This table collects PBEsol results for the maximum shift of a host atom, defect formation energy and outward shift of the neighbours of 9 point defects in crystals that contain copper. I performed the calculations with VASP.

| crystal | crystal structure | defect | max. shift of a host atom (Å) | defect formation energy (eV) | mean outward shift of neighbours (Å) |
|---|---|---|---|---|---|
| Al6CuRu5 | Cmmm | Ru vacancy (site 2 of 3), cell of 23 atoms | 0.032 | 1.351 | 0.0 |
| MgCuSb | half-Heusler | Mg vacancy, cell of 23 atoms | 0.059 | 1.029 | −0.1 |
| InCuSe2 | P-4m2 | Cu vacancy, cell of 31 atoms | 0.091 | 0.448 | −0.1 |
| ScCuSi | P-62m | Cu-on-Si antisite (next to 3 Cu and 6 Sc), cell of 27 atoms | 0.091 | 2.072 | 0.0 |
| Cu2ZnSnS4 | I-42m | Zn vacancy, cell of 31 atoms | 0.117 | 2.181 | −0.1 |
| Cu3Ag2Se4 | P-43m | Cu-on-Ag antisite (site 2 of 2), cell of 36 atoms | 0.156 | −0.625 | −0.2 |
| Ga2Cu2SeS3 | C2 | Cu vacancy, cell of 31 atoms | 0.170 | 0.707 | −0.1 |
| AlInCuO4 | R3m | Al-on-Cu antisite, cell of 28 atoms | 0.202 | −6.382 | −0.1 |
| GaCuI4 | I-4 | Ga vacancy, cell of 29 atoms | 0.601 | 3.177 | −0.4 |

I observe a tendency for the outward shift of the neighbours to decrease as the maximum shift of a host atom increases, with some exceptions. An exception is found for the Al-on-Cu antisite in AlInCuO4 and the Cu-on-Ag antisite in Cu3Ag2Se4: the maximum shift of a host atom of the Al-on-Cu antisite in AlInCuO4 is larger (0.202 Å against 0.156 Å), yet its outward shift of the neighbours is larger (−0.1 Å against −0.2 Å). In terms of maximum shift of a host atom, the Ga vacancy in GaCuI4 (0.601 Å) and the Ru vacancy in Al6CuRu5 (0.032 Å) mark the two ends of the set.

The defects are treated as neutral, and each energy assumes that atoms are exchanged with the pure elements.